Screening of crystals of two elements: density and mean nearest-neighbour distance

The table below lists the density and mean nearest-neighbour distance of 18 crystals of two elements, calculated with PBE+D3(BJ) in CP2K. Unlike the other columns, the mean atomic mass is not a result of the calculations but is obtained from the formula of each crystal.

```
crystal  structure  density (g/cm³)  mean atomic mass (u)  mean nearest-neighbour distance (Å)
Ag3Sb     P6_3/mmc            8.918                 111.3                               2.7728
InN      rock salt            8.287                  64.4                               2.3457
HgSe      wurtzite            7.774                 139.8                               2.6850
Sn4As3        R-3m            6.560                  99.9                               2.8215
Ge3N4        Fd-3m            6.365                  39.1                               1.9424
HgI2      P4_2/nmc            6.153                 151.5                               2.8547
AgF2      fluorite            6.089                  48.6                               2.3465
GeO2        rutile            6.004                  34.9                               1.8972
GaSb          Pa-3            5.996                  95.7                               2.6722
Sn7C         P-43m            5.791                 105.4                               2.5244
CdTe      wurtzite            5.707                 120.0                               2.8299
GaSe           R3m            4.986                  74.3                               2.4636
LiGa         Fd-3m            4.457                  38.3                               2.6473
Al3Sb       I4/mmm            4.411                  50.7                               2.9259
Li3Sb        Fm-3m            3.656                  35.6                               2.7603
GeO2         I-4m2            3.397                  34.9                               1.7682
Si3N4       P6_3/m            3.183                  20.0                               1.7358
AlP      NiAs type            3.076                  29.0                               2.5010
```

- The largest mean nearest-neighbour distance in the table belongs to Al3Sb, with 2.9259 Å. At the other end of the range lies Si3N4, with 1.7358 Å.
- In the majority of cases, the crystals of larger mean nearest-neighbour distance are also those of higher mean atomic mass.
- Al3Sb and HgSe go against this tendency. Al3Sb has the larger mean nearest-neighbour distance of the two (2.9259 Å against 2.6850 Å). Yet its mean atomic mass is lower: 50.7 u against 139.8 u.
- GaSb and LiGa have nearly the same mean nearest-neighbour distance (2.6722 Å and 2.6473 Å), yet their mean atomic mass values differ clearly, at 95.7 u against 38.3 u.